### Calculated work function and density of states near the Fermi level of films that contain gallium

Below you will find 6 films that contain gallium. Their work function and density of states near the Fermi level were computed with rev-vdW-DF2 in CP2K. We did not relax the structures with the same method. They had already been relaxed with PBEsol.

| crystal | crystal structure | film | work function (eV) | DOS within 0.2 eV of the Fermi level (states/eV per atom) |
|---|---|---|---|---|
| GaIn3Te4(010) | P-1 | 13.9 Å | 4.2 | 0.26 |
| LiGa4CdIr2(110) | – | 8 Å, Cd at the surface | 4.4 | 0.43 |
| LiGa2Ir(110) | – | 8 Å, Li at the surface | 4.2 | 0.40 |
| TiGaSb(100) | Fdd2 | 6.6 Å | 4.3 | 0.87 |
| BaScGa8(010) | C2/m | 9.2 Å | 4.0 | 0.34 |
| Ga4Pt(110) | Ccce | 10.1 Å | 4.3 | 0.35 |

The density of states near the Fermi level ranges from 0.26 states/eV per atom for GaIn3Te4(010) up to 0.87 states/eV per atom for TiGaSb(100). On the whole, a higher density of states near the Fermi level goes with a larger work function in this table. Expect some exceptions. Compare LiGa2Ir(110) with Ga4Pt(110): LiGa2Ir(110) has a higher density of states near the Fermi level (0.40 states/eV per atom versus 0.35 states/eV per atom), and still its work function of 4.2 eV is smaller than the 4.3 eV of Ga4Pt(110).